## Crystals of space group I4/mcm: phonon-limited resistivity at 300 K, lattice parameter a and electron–phonon coupling constant

Calculated values of phonon-limited resistivity at 300 K, lattice parameter a and electron–phonon coupling constant are tabulated for 13 crystals of space group I4/mcm. The method is PBEsol and the unnamed program.

\begin{tabular}{lrrr}
\hline
crystal & resistivity from phonons at 300 K (μΩ cm) & a (Å) & electron–phonon coupling λ \\
\hline
Ni2B & 8.15 & 4.919 & 0.20 \\
Ir3Ge & 74.50 & 5.261 & 0.29 \\
Au2Sn & 19.03 & 5.462 & 0.70 \\
Al5Ni & 12.34 & 6.158 & 0.25 \\
CoSn2 & 13.41 & 6.278 & 0.24 \\
Al5Pd & 13.61 & 6.333 & 0.26 \\
In2Ni & 10.16 & 6.339 & 0.40 \\
Al5Rh & 35.25 & 6.346 & 0.36 \\
Al5Pt & 15.56 & 6.346 & 0.25 \\
Al5Ir & 42.12 & 6.379 & 0.34 \\
Zr2Ni & 65.82 & 6.423 & 0.73 \\
Hf2Al & 51.95 & 6.766 & 0.56 \\
Na2Au & 4.24 & 7.280 & 0.19 \\
\hline
\end{tabular}

Ir3Ge has the highest phonon-limited resistivity at 300 K in the table (74.50 μΩ cm) and Na2Au the lowest (4.24 μΩ cm). There is a general tendency for the electron–phonon coupling constant to increase with the phonon-limited resistivity at 300 K.

The tendency does not hold for Ir3Ge and Au2Sn. Although Ir3Ge has the higher phonon-limited resistivity at 300 K of the two (74.50 μΩ cm, 19.03 μΩ cm), its electron–phonon coupling constant of 0.29 is smaller than the 0.70 of Au2Sn. Al5Pt and In2Ni are a further exception. Al5Pt has the higher phonon-limited resistivity at 300 K (15.56 μΩ cm against 10.16 μΩ cm), yet its electron–phonon coupling constant of 0.25 is smaller than that of In2Ni, which is 0.40. In the series Al5Ni 12.34 μΩ cm, Al5Pd 13.61 μΩ cm, Al5Pt 15.56 μΩ cm, only one element changes, going down a group, and the phonon-limited resistivity at 300 K rises at each step.